## Ionisation energy, surface energy and minimum direct gap of films that contain platinum

For 6 films that contain platinum, ionisation energy, surface energy and minimum direct gap were calculated with PBE using CP2K and are tabulated below.

```
crystal,crystal structure,film,ionisation energy (eV),surface energy (J/m²),minimum direct gap (eV)
PtSb2(001),Pa-3,6.5 Å,4.672,0.720,0.3
PtTe2(10-10),CdI2 type,3.5 Å,4.838,0.292,1.0
PtSnSe(001),P2_13,12.7 Å,5.064,0.810,0.6
NiPt3S4(110),Pmmm,9.0 Å,5.259,0.689,0.3
K2PtF6(10-10),P-3m1,10.2 Å,5.820,0.193,2.5
K2PtBr6(111),Fm-3m,12.2 Å,6.243,0.056,1.4
```

The surface energy ranges from 0.056 J/m² for K2PtBr6(111) to 0.810 J/m² for PtSnSe(001). Where the minimum direct gap is larger, the surface energy is mostly lower. The trend does not hold for PtSnSe(001) and NiPt3S4(110). PtSnSe(001) has the larger minimum direct gap, 0.6 eV against 0.3 eV, but its surface energy is higher, 0.810 J/m² against 0.689 J/m².